# Calculated band gaps of crystals of space group P3m1

For 15 crystals of space group P3m1, the band gaps given below were obtained from HSE06 calculations performed with VASP. Prior to these calculations, the geometries were relaxed with r2SCAN+rVV10. The mean atomic mass is not a calculated quantity but follows directly from the chemical formula.

| crystal | band gap (eV) | mean atomic mass (u) |
|---|---|---|
| ScGeBi3S7 | 1.4 | 80.75 |
| ScGeBi3Te7 | 1.2 | 136.48 |
| ScGeBi3Se7 | 1.1 | 108.11 |
| Mo2TeSe3 | 1.1 | 92.74 |
| InGeBi3Se7 | 1.0 | 113.93 |
| ScGe2BiTe5 | 0.9 | 115.24 |
| W4Te7Se | 0.9 | 142.29 |
| W2TeS3 | 0.8 | 98.58 |
| Mo4Te6SeS | 0.5 | 105.04 |
| Ti2TeSe3 | 0.3 | 76.71 |
| InGe2BiS5 | 0.3 | 69.93 |
| SnBiBr | 0.0 | 135.86 |
| HgGeSe | 0.0 | 117.40 |
| GaIn7WSe7 | 0.0 | 100.63 |
| Sn2Te2SeS | 0.0 | 100.61 |

A comparison of the mean atomic mass with the band gap reveals no clear trend for the crystals listed. Although ScGe2BiTe5 and HgGeSe have nearly the same mean atomic mass (115.24 u and 117.40 u), their band gap differs markedly (0.9 eV and 0.0 eV).